The table lists the distance to the site's neighbours and substitution energy of 8 oxygen-doped crystals, calculated with r2SCAN in VASP.

| crystal | crystal structure | defect | mean distance to neighbours (Å) | substitution energy (eV) |
|---|---|---|---|---|
| Sr6GaN5 | P6_3/mcm | O-doped, cell of 24 atoms | 1.94 | −2.94 |
| Li3N | P6/mmm | O-doped, cell of 32 atoms | 2.08 | −2.77 |
| GaIn3N4 | P3m1 | O-doped, cell of 32 atoms | 2.20 | −2.26 |
| Sc3Ga2InN6 | Cm | O-doped, cell of 24 atoms | 2.28 | −2.17 |
| Zr3HfCN3 | R3m | O-doped, cell of 32 atoms | 2.38 | −1.66 |
| TaNbN | P31m | O-doped, cell of 27 atoms | 2.18 | −0.53 |
| Si3Ge3N8 | Pm | O-doped, cell of 28 atoms | 1.85 | 1.02 |
| LiF | rock salt | O-doped, cell of 54 atoms | 2.02 | 4.96 |

The substitution energy does not rise or fall with the distance to the site's neighbours in any consistent manner here. The highest substitution energy belongs to O-doped LiF, at 4.96 eV. The lowest substitution energy belongs to O-doped Sr6GaN5, at −2.94 eV. Averaged over the 3 crystals that contain gallium, the substitution energy comes to −2.46 eV, compared with 0.20 eV for the rest.